Listed below are 8 crystals of space group Pm together with their band gap and effective hole mass. These quantities were computed with PW91, and the calculations were run in GPAW. Structural relaxation preceded these calculations and was performed with r2SCAN.

\begin{tabular}{lrr}
\hline
crystal & band gap (eV) & hole mass (mₑ) \\
\hline
TiSn2Pb3O9 & 1.77 & 0.82 \\
Mg4Cd4Te5Se3 & 1.10 & 0.34 \\
Mg3ZnCd4Te5Se3 & 0.91 & 0.29 \\
Ge2Sn6Te2Se5S & 0.79 & 0.80 \\
AlGaInBP4 & 0.75 & 0.26 \\
Mg2Zn2Cd4Te5Se3 & 0.72 & 0.24 \\
MgZn3Cd4Te5Se3 & 0.68 & 0.20 \\
Zn4Cd4Te5Se3 & 0.58 & 0.18 \\
\hline
\end{tabular}

- The values of the effective hole mass span the interval between 0.18 mₑ, found for Zn4Cd4Te5Se3, and 0.82 mₑ, found for TiSn2Pb3O9.
- In general, the effective hole mass tends to be larger where the band gap is larger.
- A counterexample is provided by Mg4Cd4Te5Se3 and Ge2Sn6Te2Se5S. With a band gap of 1.10 eV, Mg4Cd4Te5Se3 exceeds the 0.79 eV of Ge2Sn6Te2Se5S in this respect, yet its effective hole mass is smaller: 0.34 mₑ, as opposed to 0.80 mₑ for Ge2Sn6Te2Se5S.
- On average, the effective hole mass is 0.25 mₑ for the 5 crystals that contain cadmium and 0.63 mₑ for the others.